Computed mean nearest-neighbour distance, formation energy, density and band gap for crystals that contain aluminium

Listed below are the mean nearest-neighbour distance, formation energy, density and band gap of 10 crystals that contain aluminium. All values were calculated with LDA in SIESTA 5.4.2.

| crystal | structure | mean nearest-neighbour distance (Å) | formation energy (eV/atom) | density (g/cm³) | band gap (eV) |
|---|---|---|---|---|---|
| AlAuTe2 | I-42d | 2.6430 | −0.128 | 6.85 | 0.375 |
| Al5B2Sb2As5 | R3m | 2.3413 | −0.210 | 4.34 | 0.793 |
| AlGaSbP | Pmm2 | 2.4534 | −0.250 | 4.31 | 0.268 |
| Al4SbAsP2 | Cm | 2.4048 | −0.431 | 3.34 | 0.744 |
| Al2GaAs2P | P3m1 | 2.4005 | −0.469 | 3.87 | 1.273 |
| Al3NiIrRu | P4mm | 2.5112 | −0.838 | 9.60 | 0.000 |
| Hf3AlN | Cmcm | 2.3283 | −1.232 | 12.06 | 0.000 |
| LiAlS2 | P3m1 | 2.2232 | −1.289 | 2.15 | 1.540 |
| Y2Sc4AlInN8 | P-1 | 2.2032 | −2.040 | 5.45 | 0.465 |
| MgAl2O4 | Imma | 1.8314 | −3.379 | 3.71 | 4.918 |

The crystals with a larger band gap mostly have a lower density. Compared with Al4SbAsP2, Al2GaAs2P has the larger band gap (1.273 eV against 0.744 eV), yet its density is higher, at 3.87 g/cm³ against 3.34 g/cm³.

Likewise, Y2Sc4AlInN8 has a larger band gap than AlGaSbP (0.465 eV vs. 0.268 eV) but a higher density (5.45 g/cm³ vs. 4.31 g/cm³). The density is highest for Hf3AlN (12.06 g/cm³) and lowest for LiAlS2 (2.15 g/cm³).

As is usual for LDA, the calculated band gaps are expected to be smaller than measured ones. LDA tends to give slightly smaller volumes than measured, and correspondingly slightly high densities.